# Calculated lattice parameters c for crystals of space group P6_3/mcm that contain antimony

This table collects calculated lattice parameters c for 10 crystals of space group P6_3/mcm that contain antimony. The method throughout is PBE, and the program is VASP 6.6.1. The mean atomic mass is given from the formula of each crystal. No calculation of the structure enters it.

| crystal | mean atomic mass (u) | c (Å) |
|---|---|---|
| Zr5CoSb3 | 98 | 5.80 |
| Ho2Hf3CrSb3 | 143 | 5.95 |
| Sm3VSb5 | 123 | 6.31 |
| Ti5CoSb3 | 74 | 5.45 |
| Y5CoSb3 | 97 | 6.45 |
| Zr5CuSb3 | 98 | 5.84 |
| Zr3Ti2NiSb3 | 88 | 5.66 |
| Sc3Mn2Sb3 | 76 | 5.64 |
| V5CoSb3 | 75 | 5.20 |
| La5Sb3 | 132 | 6.67 |

The mean atomic mass and the lattice parameter c tend to go together here. Where the mean atomic mass is higher, the lattice parameter c is mostly larger as well. One exception is Ho2Hf3CrSb3. Its mean atomic mass is higher than that of Y5CoSb3 (143 u against 97 u), yet its lattice parameter c is smaller (5.95 Å against 6.45 Å).